**Computed values of formation energy, density, volume per atom and band gap for crystals of space group Cm that contain sulfur**

The following table gives calculated values for the formation energy, density, volume per atom and band gap of 9 crystals of space group Cm that contain sulfur. All values come from PBE+D3(BJ) calculations performed in the unnamed code.

| crystal | formation energy (eV/atom) | density (g/cm³) | volume per atom (Å³) | band gap (eV) |
|---|---|---|---|---|
| NbW3Se6S2 | -0.720 | 8.391 | 19.50 | 0.0 |
| W3MoS4O4 | -1.385 | 7.906 | 14.70 | 0.8 |
| W2MoS6 | -0.980 | 6.982 | 17.33 | 0.9 |
| Hf4PtSe2S8 | -1.338 | 6.790 | 21.58 | 0.7 |
| NbWSeS3 | -0.969 | 6.677 | 18.73 | 0.0 |
| NbWMo2S8 | -1.037 | 5.707 | 17.58 | 0.0 |
| In8Se7S | -0.491 | 5.396 | 28.92 | 0.3 |
| Ga8Se7S | -0.580 | 4.926 | 24.07 | 0.9 |
| Al8Se7S | -0.686 | 3.443 | 24.14 | 1.2 |

At the upper end of the range of volumes per atom stands In8Se7S with 28.92 Å³, and at the lower end W3MoS4O4 with 14.70 Å³. As a rule, those crystals whose formation energy is higher also have a volume per atom that is larger. An exception is W2MoS6 compared with Hf4PtSe2S8. Its formation energy is higher: -0.980 eV/atom versus -1.338 eV/atom. Its volume per atom is smaller: 17.33 Å³ versus 21.58 Å³. As is usual for PBE+D3(BJ), the calculated band gaps are likely smaller than measured ones. Calculations of this kind do not show whether all of these crystals can be made, and some of them exist only on paper.